Below are the maximum atomic spin moment and density of states near the Fermi level of 6 point defects in crystals that contain cobalt. All values come from r2SCAN calculations run in VASP 6.6.1. All structures had previously been relaxed with PBE.

```
crystal   crystal structure                        defect  max. spin moment of an atom (μB)  DOS within 0.4 eV of the Fermi level (states/eV per atom)
CoRh                   R-3m  Co vacancy, cell of 31 atoms                              2.18                                                       1.03
Co                      fcc    Pt-doped, cell of 27 atoms                              1.92                                                       0.78
AlCo2Ni              I4/mmm                        20% Cd                              1.75                                                       0.77
Co2PBr                P-6m2                        25% Fe                              2.99                                                       0.66
VCo2Sn              Heusler    Pb-doped, cell of 32 atoms                              1.20                                                       0.61
CaCo2As2             I4/mmm  Co vacancy, cell of 24 atoms                              0.89                                                       0.54
```

There is a positive tendency: where the density of states near the Fermi level is higher, the maximum atomic spin moment is usually larger. The tendency does not hold for Pt-doped Co and Co2PBr with 25% Fe. Although Pt-doped Co has a higher density of states near the Fermi level (0.78 states/eV per atom against 0.66 states/eV per atom), its maximum atomic spin moment is smaller (1.92 μB against 2.99 μB). The maximum atomic spin moment ranges from 0.89 μB for the Co vacancy in CaCo2As2 to 2.99 μB for Co2PBr with 25% Fe.